For 6 films that contain indium, the surface energy, electron affinity, band gap and mean nearest-neighbour distance were calculated in SIESTA with PBE+D3(BJ), and the table collects the results.

```
crystal          crystal structure    film  surface energy (J/m²)  electron affinity (eV)  band gap (eV)  mean nearest-neighbour distance (Å)
AlInBiSb(11-20)                R3m   4.6 Å                   0.50                    3.45           1.04                                 2.74
GaInSb2(11-20)                P3m1   6.7 Å                   0.54                    4.14           0.61                                 2.73
GaInO3(0001)                   R-3   9.4 Å                   1.36                    4.80           1.73                                 2.01
InP(110)               zinc blende  10.4 Å                   0.84                    3.87           1.15                                 2.56
In2CuPS2(100)                I-4m2   8.0 Å                   0.75                    4.40           0.31                                 2.42
In2AsP(11-20)                  R3m   4.3 Å                   0.63                    3.39           1.70                                 2.56
```

The smallest mean nearest-neighbour distance in the table belonged to GaInO3(0001) (2.01 Å), the largest to AlInBiSb(11-20) (2.74 Å). A larger mean nearest-neighbour distance tended to go with a lower surface energy. A counterexample was InP(110) compared with In2CuPS2(100). Its mean nearest-neighbour distance of 2.56 Å exceeded the 2.42 Å of In2CuPS2(100), but its surface energy of 0.84 J/m² was higher than the 0.75 J/m² of In2CuPS2(100).